Crystals that contain phosphorus compared by band gaps

The table lists the band gaps of 18 crystals that contain phosphorus, calculated with PBE in Elk. The crystal structures had previously been relaxed with PBEsol. Unlike the other columns, the mean atomic mass comes directly from the formula.

```
crystal     structure  mean atomic mass (u)  band gap (eV)
Na3PS4          I-43m                    29           2.22
Al3GaP4         P-43m                    34           1.62
Al4As3P          Amm2                    45           1.31
Ga2InP3         I-4m2                    58           1.23
Ga2AsP           P3m1                    61           0.90
AlGa2SbP2        Imm2                    58           0.77
GaCuPCl    I2_12_12_1                    50           0.77
LuZnAgP2         P3m1                    82           0.39
AlInSbP          Pmm2                    74           0.33
AlGaSbP          Pmm2                    62           0.30
In3AsP2          P3m1                    80           0.23
AlInSbP         P-4m2                    74           0.22
TaNb3P4          Pmm2                    73           0.00
CaRu2P2        I4/mmm                    61           0.00
In3SbAsP         Imm2                    95           0.00
TaNbAsP          Imm2                    95           0.00
GaBiAsP          P3m1                    96           0.00
InBAsP           P3m1                    58           0.00
```

The mean atomic mass tends to fall as the band gap rises. The tendency does not hold for LuZnAgP2 and InBAsP. Although LuZnAgP2 has the larger band gap of the two (0.39 eV, 0.00 eV), its mean atomic mass of 82 u is higher than the 58 u of InBAsP.